This table contains 6 crystals of space group C2/m that contain oxygen with their minimum direct gap and effective hole mass, calculated with AM05 in VASP 6.6.1. The calculations use structures previously relaxed with r2SCAN. The mean atomic mass is not a calculated result. It follows from the chemical formula.

| crystal | minimum direct gap (eV) | hole mass (mₑ) | mean atomic mass (u) |
|---|---|---|---|
| TlCu7O4 | 0.620 | 0.546 | 59.43 |
| NaCu7O4 | 0.844 | 1.043 | 44.32 |
| Cu7AgO4 | 0.483 | 0.713 | 51.39 |
| ZrSi2GeO8 | 2.953 | 1.499 | 29.00 |
| InCu7O4 | 0.588 | 1.401 | 51.97 |
| LiCu7O4 | 0.875 | 0.473 | 42.98 |

Crystals with a larger minimum direct gap tend to have a lower mean atomic mass. The tendency does not hold for TlCu7O4 compared with Cu7AgO4. Although TlCu7O4 has the larger minimum direct gap (0.620 eV, against 0.483 eV for Cu7AgO4), its mean atomic mass of 59.43 u is higher than the 51.39 u of Cu7AgO4. Of all entries, ZrSi2GeO8 has the largest minimum direct gap, at 2.953 eV, and Cu7AgO4 the smallest, at 0.483 eV.